# Films with (0001) faces: surface energy and net spin moment per atom

Here we look at 14 films with (0001) faces. Their surface energy and net spin moment per atom were calculated with PBEsol, using VASP, and are given in the table.

| crystal | crystal structure | film | surface energy (J/m²) | net moment per atom (μB) |
|---|---|---|---|---|
| Fe3Mo(0001) | P6_3/mmc | 8.1 Å | 2.9 | 0.45 |
| Co(0001) | hcp | 13.9 Å | 2.5 | 1.58 |
| MnFe2Ni9(0001) | P-3m1 | 18.2 Å | 2.4 | 1.19 |
| VSi2(0001) | P6_422 | 12.6 Å | 2.4 | 0.15 |
| Ni(0001) | hcp | 14.1 Å | 2.2 | 0.63 |
| CoNi2(0001) | CdI2 type | 12.0 Å | 2.2 | 1.01 |
| VGe2(0001) | P6_222 | 6.6 Å | 1.8 | 0.28 |
| TiNiO3(0001) | R-3 | 18.1 Å | 1.5 | 0.39 |
| NiPt2(0001) | CdI2 type | 12.9 Å | 1.4 | 0.50 |
| VGaSb(0001) | P3_112 | 4.6 Å | 0.9 | 0.00 |
| Gd2O3(0001) | P-3m1 | 11.7 Å | 0.9 | 2.80 |
| Ce2O3(0001) | P-3m1 | 5.9 Å | 0.8 | 0.40 |
| EuCd2As2(0001) | P-3m1 | 7.1 Å | 0.5 | 1.40 |
| Li2MnO2(0001) | P-3m1 | 10.5 Å | 0.5 | 1.00 |

Knowing the net spin moment per atom of a crystal in this table does not tell us much about its surface energy. CoNi2(0001) (1.01 μB) and Li2MnO2(0001) (1.00 μB) hardly differ in net spin moment per atom. Their surface energies, however, are 2.2 J/m² and 0.5 J/m².